The table below lists the effective hole mass and band gap of 7 crystals that contain tin, all calculated with revPBE in SIESTA.

| crystal | structure | hole mass (mₑ) | band gap (eV) |
|---|---|---|---|
| Zr2GeSnO8 | I-42m | 2.19 | 1.9 |
| Si3SnS8 | C2 | 1.75 | 2.1 |
| CdSnSeS | Pmm2 | 0.74 | 0.6 |
| BaAg2SnS4 | I222 | 0.49 | 0.6 |
| Ge2Sn2Te3Se | Cm | 0.43 | 0.5 |
| Ti2SnPbO6 | P4/mmm | 0.43 | 1.3 |
| SnSiO3 | cubic perovskite | 0.42 | 0.5 |

On the whole, the band gap follows the effective hole mass, with crystals of larger effective hole mass mostly showing a larger band gap. Comparing CdSnSeS with Ti2SnPbO6 shows a departure from the tendency: CdSnSeS has the larger effective hole mass (0.74 mₑ versus 0.43 mₑ) but the smaller band gap (0.6 eV versus 1.3 eV).